Computed band gap and electron affinity of sheets that contain hafnium

For 11 sheets that contain hafnium, we calculated band gap and electron affinity with PBE as implemented in Quantum ESPRESSO 7.5, and the results are collected below.

| crystal | band gap (eV) | electron affinity (eV) |
|---|---|---|
| HfO2 | 4.93 | 2.9 |
| HfIN | 1.04 | 4.0 |
| HfBrN | 2.08 | 4.2 |
| HfPt2S6 | 1.57 | 4.6 |
| ZrHfSeS5 | 0.97 | 4.8 |
| Hf3TeSeS4 | 0.86 | 4.9 |
| ZrHfPtS6 | 1.39 | 5.0 |
| Zr2Hf2TeSe3S4 | 0.35 | 5.2 |
| HfTiSe4 | 0.00 | 5.3 |
| HfSn2S6 | 1.04 | 5.6 |
| HfSnS4 | 0.36 | 6.3 |

The largest band gap in the table belongs to HfO2 (4.93 eV), the smallest to HfTiSe4 (0.00 eV). For most of these crystals, a larger electron affinity goes along with a smaller band gap. The tendency does not hold for HfSn2S6 compared with Hf3TeSeS4. Although the electron affinity of HfSn2S6 is larger, at 5.6 eV against 4.9 eV, its band gap of 1.04 eV is larger than the 0.86 eV of Hf3TeSeS4. HfIN and HfPt2S6 form one more exception. Although HfPt2S6 has the larger electron affinity (4.6 eV, compared with 4.0 eV for HfIN), the band gap of HfPt2S6 is larger, at 1.57 eV against 1.04 eV. The 4 crystals that contain selenium have a mean band gap of 0.54 eV, and the others one of 1.77 eV.